**Ionisation energy and band gap for a set of films with (001) faces**

For 8 films with (001) faces, we calculated the ionisation energy and band gap with HSE06@PBE, using GPAW. The results are collected in the table. Before these calculations, the structures had been relaxed with another method, r2SCAN.

| crystal | crystal structure | film | ionisation energy (eV) | band gap (eV) |
|---|---|---|---|---|
| SnS2(001) | Fd-3m | 5.2 Å | 6.627 | 2.2 |
| Ag4WO4(001) | I4/mmm | 4.8 Å | 6.393 | 2.9 |
| Si3Ge2(001) | C2/m | 5.4 Å, H-capped | 5.712 | 3.0 |
| Na2Be2O3(001) | P2_1/c | 9.8 Å | 6.027 | 4.6 |
| YNbO4(001) | P2/c | 7.9 Å | 8.374 | 5.6 |
| ZrO2(001) | P2_1/c | 7.8 Å | 8.346 | 5.8 |
| RbF(001) | rock salt | 8.6 Å | 7.483 | 6.8 |
| NaBF4(001) | Cmcm | 3.5 Å | 10.953 | 9.6 |

Of all crystals in the table, NaBF4(001) has the largest band gap (9.6 eV), and SnS2(001) has the smallest band gap (2.2 eV). If you compare the band gap and the ionisation energy column, you will see that a larger band gap mostly goes with a higher ionisation energy.

Si3Ge2(001) and SnS2(001) go against this tendency. The band gap is 3.0 eV for Si3Ge2(001) and 2.2 eV for SnS2(001), so it is larger for Si3Ge2(001), but the ionisation energy of Si3Ge2(001) is lower: 5.712 eV compared with 6.627 eV. The tendency is broken once more by RbF(001) and YNbO4(001). Although the band gap of RbF(001) is larger (6.8 eV against 5.6 eV), the ionisation energy of RbF(001) is lower, with 7.483 eV against 8.374 eV.